Point defects in crystals that contain oxygen and their distance to the site's neighbours and change in volume per atom

The numbers below are calculated, not measured. They give distance to the site's neighbours and change in volume per atom for 7 point defects in crystals that contain oxygen, from MACE-MPA-0 runs in MACE 0.3.16.

```
crystal    crystal structure                      defect  mean distance to neighbours (Å)  change in volume (%)
MgZnSiO4                Imma  Sb-doped, cell of 28 atoms                           2.1653                  4.21
WO3                     Cmcm                     8.33% F                           2.1595                  1.74
Al2GaInO6                 R3  Pb-doped, cell of 40 atoms                           2.2666                  1.28
ScAl2InO6                 R3  Ge-doped, cell of 40 atoms                           1.9490                  0.53
LaScTa2O8                 Cm   P-doped, cell of 24 atoms                           2.4640                 -0.63
HfO2                  Pca2_1                      25% Nb                           2.1409                 -1.06
LuPO4               I4_1/amd  Ti-doped, cell of 36 atoms                           2.2014                 -2.94
```

Ti-doped LuPO4 has the smallest change in volume per atom here, -2.94 %. At the other end is Sb-doped MgZnSiO4, with 4.21 %. Sorting by distance to the site's neighbours doesn't put the changes in volume per atom in any clear order.